Table of elastic constant C12, birefringence and Poisson's ratio for crystals that contain lithium

We consider 10 crystals that contain lithium. Their elastic constant C12, birefringence and Poisson's ratio were calculated with VASP at the PBE level and are listed below.

| crystal | structure | C12 (GPa) | birefringence, extraordinary less ordinary index | Poisson's ratio |
|---|---|---|---|---|
| LiLaTi2O6 | P4/mmm | 87 | −0.032 | 0.295 |
| Li2SnF6 | P-31m | 29 | 0.004 | 0.247 |
| Li6CdCl8 | Fm-3m | 20 | 0.000 | 0.258 |
| LiTaO3 | R3c | 50 | 0.022 | 0.220 |
| Li2WGeO6 | R-3 | 68 | 0.105 | 0.226 |
| Li2TaSbO6 | R3 | 47 | 0.057 | 0.203 |
| NaLiTa2O6 | P4/mmm | 72 | 0.002 | 0.270 |
| SrLi3ScTe4 | P-43m | 23 | 0.000 | 0.391 |
| CaLiInF6 | P-31c | 41 | −0.017 | 0.300 |
| LiCl | rock salt | 22 | 0.000 | 0.236 |

On the whole, the crystals with the higher Poisson's ratio are those with the lower birefringence. An exception is NaLiTa2O6. Its Poisson's ratio of 0.270 exceeds the 0.236 of LiCl, but its birefringence, 0.002, is higher than that of LiCl, 0.000. Another case that does not follow the tendency concerns SrLi3ScTe4 and LiLaTi2O6. SrLi3ScTe4 has the higher Poisson's ratio of the two (0.391 compared with 0.295), whereas its birefringence is higher, at 0.000 compared with -0.032 for LiLaTi2O6. Separating the 3 crystals that contain tantalum from the others gives mean Poisson's ratios of 0.231 and 0.279, respectively. The highest Poisson's ratio is found for SrLi3ScTe4 and the lowest for Li2TaSbO6.